For 9 films with (11-20) faces that contain sulfur, the electron affinity, band gap and ionisation energy were calculated with PBE0@PBE using GPAW 26.7.0, and the results are collected in the table below. The geometries come from an earlier relaxation with PBEsol.

```
crystal,crystal structure,film,electron affinity (eV),band gap (eV),ionisation energy (eV)
AlInS3(11-20),R3c,12.6 Å,4.43,2.7,7.2
Zn3Hg2TeS4(11-20),–,"8 Å, Te at the surface",3.40,3.1,6.5
Li2Ga2SeS3(11-20),–,"8 Å, Se at the surface",3.32,3.8,7.1
CdZnS2(11-20),P3m1,7.9 Å,3.30,4.0,7.2
BeCdSeS(11-20),R3m,7.7 Å,3.06,4.0,7.0
Zn3TeSeS(11-20),P3m1,8.1 Å,2.94,3.5,6.5
MgZnSeS(11-20),P3m1,7.9 Å,2.84,4.4,7.3
Mg2Zn2SeS3(11-20),P3m1,7.9 Å,2.75,4.5,7.2
K2SBr2O5(11-20),–,"12 Å, S at the surface",2.47,5.1,7.6
```

On the whole, the electron affinity is smaller where the band gap is larger. The trend does not hold everywhere. Compare CdZnS2(11-20) and Zn3TeSeS(11-20), with a band gap of 4.0 eV and 3.5 eV respectively. Although CdZnS2(11-20) has the larger band gap, its electron affinity of 3.30 eV is larger than the 2.94 eV found for Zn3TeSeS(11-20). Of the crystals in the table, AlInS3(11-20) has the largest electron affinity (4.43 eV) and K2SBr2O5(11-20) the smallest electron affinity (2.47 eV).